Calculated formation energy, mean nearest-neighbour distance and density of crystals of space group Cmmm

The table lists the formation energy, mean nearest-neighbour distance and density of 10 crystals of space group Cmmm, calculated with PBEsol in SIESTA.

| crystal | formation energy (eV/atom) | mean nearest-neighbour distance (Å) | density (g/cm³) |
|---|---|---|---|
| SrAgAu4 | −0.4077 | 2.877 | 12.95 |
| HfNb2Pb3O9 | −2.3957 | 2.186 | 9.30 |
| ZnCd2Co6Si3 | −0.3277 | 2.406 | 8.52 |
| MnZn3 | −0.0171 | 2.628 | 8.05 |
| BiVO4 | −1.8056 | 1.943 | 6.97 |
| YNiGe3 | −0.6420 | 2.455 | 6.83 |
| Mg2InSn | −0.1606 | 3.168 | 5.07 |
| MgZnO2 | −2.1000 | 1.953 | 4.06 |
| Li2AgF4 | −2.1797 | 1.922 | 3.84 |
| Na2YS2F | −2.0711 | 2.488 | 2.81 |

Where the mean nearest-neighbour distance is larger, the formation energy tends to be higher as well. An exception: HfNb2Pb3O9 has a larger mean nearest-neighbour distance than BiVO4 (2.186 Å against 1.943 Å), and still its formation energy of −2.3957 eV/atom is lower than that of BiVO4, −1.8056 eV/atom. Mg2InSn has the largest mean nearest-neighbour distance in the table, 3.168 Å. Li2AgF4 has the smallest mean nearest-neighbour distance, 1.922 Å. Compare YNiGe3 (mean nearest-neighbour distance 2.455 Å, formation energy −0.6420 eV/atom) with Na2YS2F (mean nearest-neighbour distance 2.488 Å, formation energy −2.0711 eV/atom): close in mean nearest-neighbour distance, clearly apart in formation energy.